Values of density of states near the Fermi level, change in volume per atom and distance to the site's neighbours for point defects in crystals that contain tin

For 6 point defects in crystals that contain tin, the density of states near the Fermi level, change in volume per atom and distance to the site's neighbours were computed with r2SCAN+D3(BJ) using VASP, and the results are given in the table.

```
crystal     crystal structure                      defect  DOS within 0.4 eV of the Fermi level (states/eV per atom)  change in volume (%)  mean distance to neighbours (Å)
Sn4TeSe4S3               P3m1                    16.7% As                                                        0.2                  −0.7                            2.782
TiSn2Se3S3               P3m1                      25% Bi                                                        0.2                   1.4                            2.756
Pt2SnSe6                P-3m1                    12.5% In                                                        0.2                   0.5                            2.705
TiSnSe4                  P2/m  As-doped, cell of 24 atoms                                                        0.2                   3.0                            2.603
GeSnSe4                  P2/m  As-doped, cell of 24 atoms                                                        0.2                   4.4                            2.581
SnO                    P4/nmm                    12.5% In                                                        0.1                  −3.0                            2.308
```

Values of the change in volume per atom extend from 4.4 % in the case of As-doped GeSnSe4 to −3.0 % in the case of SnO with 12.5% In. There is a general tendency for the density of states near the Fermi level to be higher when the change in volume per atom is larger.